**Density and elastic constant C12 for a set of crystals that contain germanium**

Calculations with PBE in the unnamed plane-wave code were carried out for 8 crystals that contain germanium. The table gives the resulting density and elastic constant C12.

```
crystal    structure  density (g/cm³)  C12 (GPa)
GaAuGeSe4        I-4             6.00       21.9
Ge3Sb4         Fd-3m             5.69       45.2
Ge3Sn3N8         P-6             5.53       81.2
Ge4Se3S        Pm-3m             5.26        8.1
Ti4SiGe        P-6m2             5.23      109.6
SiGe2       fluorite             4.79       56.8
GeSe2          I-42d             4.31       −0.6
Si2Ge           P3m1             3.33       41.0
```

GaAuGeSe4 shows the highest density, 6.00 g/cm³, whereas Si2Ge shows the lowest, 3.33 g/cm³. The density and the elastic constant C12 do not appear to be related in any clear way here. Averaged over the 3 crystals that contain silicon, the density is 4.45 g/cm³. For the others the average is 5.36 g/cm³. With PBE, the calculated volumes are usually somewhat larger than measured, and the densities therefore somewhat smaller.